Degree of spin polarisation near the Fermi level and volume per atom: values for crystals of space group Fmm2

Listed here are 8 crystals of space group Fmm2 with their degree of spin polarisation near the Fermi level and volume per atom. The values were calculated with PBE, using VASP 6.6.1. Whether every one of these crystals can actually be made is not shown by such calculations. Some are known only on paper.

| crystal | degree of spin polarisation (%) | volume per atom (Å³) |
|---|---|---|
| Fe2NiPtB2 | 30 | 9.952 |
| FeCoNi2B2 | 39 | 8.847 |
| Co3NiB2 | 53 | 8.674 |
| Fe3CoB2 | 18 | 8.886 |
| FePd3B2 | 42 | 11.398 |
| MnFe2NiB2 | 8 | 9.042 |
| MnCoNi2B2 | 0 | 8.915 |
| Fe2NiRuB2 | 31 | 9.630 |

Within this set, knowing the volume per atom of a crystal says little about its degree of spin polarisation near the Fermi level.